The table lists band gaps for 14 crystals of space group I-42m, calculated with LDA in Quantum ESPRESSO 7.5. The mean atomic mass follows directly from the composition and is not a calculation result.

| crystal | band gap (eV) | mean atomic mass (u) |
|---|---|---|
| Al4Ga4P3N5 | 0.00 | 34 |
| BaCaRu2O6 | 0.00 | 48 |
| SrCaRu2O6 | 0.00 | 43 |
| CaRu2PbO6 | 0.00 | 55 |
| GaIn3Te4 | 0.00 | 116 |
| Cu3AsSe4 | 0.00 | 73 |
| NiSi3P4 | 0.26 | 33 |
| CdCu2SiTe4 | 0.37 | 97 |
| Zn2GeSe4 | 1.29 | 74 |
| BaCaTi2O6 | 2.01 | 37 |
| Zn2GeS4 | 2.28 | 47 |
| NaLaZr2O6 | 3.76 | 44 |
| ZrHfO4 | 4.17 | 56 |
| BaCaHf2O6 | 4.21 | 63 |

No clear relation between band gap and mean atomic mass is seen in this table.

Some of these crystals exist only on paper, and calculations of this kind cannot show whether all of them can be made.